We calculated the band gaps of 15 crystals of two elements with PBE+D2, running the calculations in ABINIT. The table gathers the results. The geometry of each crystal comes from an earlier relaxation with PBE, a separate method. The mean atomic mass is listed for convenience. It is taken from the formula, not from the calculations.

| crystal | band gap (eV) | mean atomic mass (u) |
|---|---|---|
| SiO2 (rutile) | 5.1 | 20.03 |
| SiO2 (C2/c) | 5.6 | 20.03 |
| SiO2 (P6_222) | 5.6 | 20.03 |
| SiO2 (P3_221) | 5.7 | 20.03 |
| SiO2 (C222_1) | 5.5 | 20.03 |
| Si7C (Pmm2) | 0.0 | 26.08 |
| KO (P-62m) | 2.1 | 27.55 |
| ScN (zinc blende) | 2.4 | 29.48 |
| Al2S3 (R-3c) | 2.5 | 30.03 |
| Si7Ge (Pmm2) | 0.5 | 33.65 |
| KS (P-62m) | 1.5 | 35.58 |
| Si7Sn (Pmm2) | 0.3 | 39.41 |
| SnO2 (P6_222) | 1.8 | 50.24 |
| InN (zinc blende) | 0.0 | 64.41 |
| LiI (wurtzite) | 4.4 | 66.92 |

A mean band gap of 4.5 eV for the 7 crystals that contain oxygen stands against 1.4 eV for all the others. A crystal with a higher mean atomic mass will, more often than not, have a smaller band gap. The trend breaks for LiI and Si7C: LiI has a higher mean atomic mass (66.92 u, against 26.08 u for Si7C), but the band gap of LiI is larger, at 4.4 eV against 0.0 eV.

Band gaps calculated with PBE+D2 are usually smaller than measured ones.